**Computed volume per atom, Young's modulus, bulk modulus and maximum zone-centre phonon frequency without LO shift of crystals of space group Cm**

Using SevenNet-0 in SevenNet, we calculated the volume per atom, Young's modulus, bulk modulus and maximum zone-centre phonon frequency without LO shift of 13 crystals of space group Cm, which the table below summarizes.

| crystal | volume per atom (Å³) | Young's modulus (GPa) | bulk modulus (GPa) | max. phonon at Γ, no LO shift (cm⁻¹) |
|---|---|---|---|---|
| Hg5Se2S3 | 28.5 | 31 | 44.99 | 256.48 |
| Al3In3Sb4As2 | 30.6 | 42 | 45.11 | 276.82 |
| CoNi2PtSi8 | 13.9 | 42 | 153.54 | 357.45 |
| ZnCd4HgS6 | 25.3 | 43 | 54.34 | 283.43 |
| Ni3Sn2Bi2 | 19.8 | 51 | 84.35 | 180.15 |
| AlIn4BiP4 | 27.5 | 55 | 49.20 | 396.92 |
| VMoH | 10.4 | 85 | 242.09 | 1361.24 |
| AlB5Sb6 | 19.8 | 87 | 97.76 | 525.46 |
| Zn3CdO4 | 13.5 | 88 | 121.57 | 509.35 |
| ZrHfGe2O8 | 13.3 | 109 | 135.35 | 886.62 |
| Fe2CoNi | 11.0 | 113 | 110.35 | 277.33 |
| Sc2TiSiO7 | 12.6 | 142 | 134.07 | 948.22 |
| Sc3FeBC3 | 11.6 | 143 | 153.85 | 1040.56 |

The volume per atom spans from 10.4 Å³ for VMoH to 30.6 Å³ for Al3In3Sb4As2. A larger volume per atom is, in most cases, accompanied by a lower bulk modulus. CoNi2PtSi8 departs from this trend. Its volume per atom is larger than that of Fe2CoNi (13.9 Å³ against 11.0 Å³), yet its bulk modulus is higher (153.54 GPa against 110.35 GPa).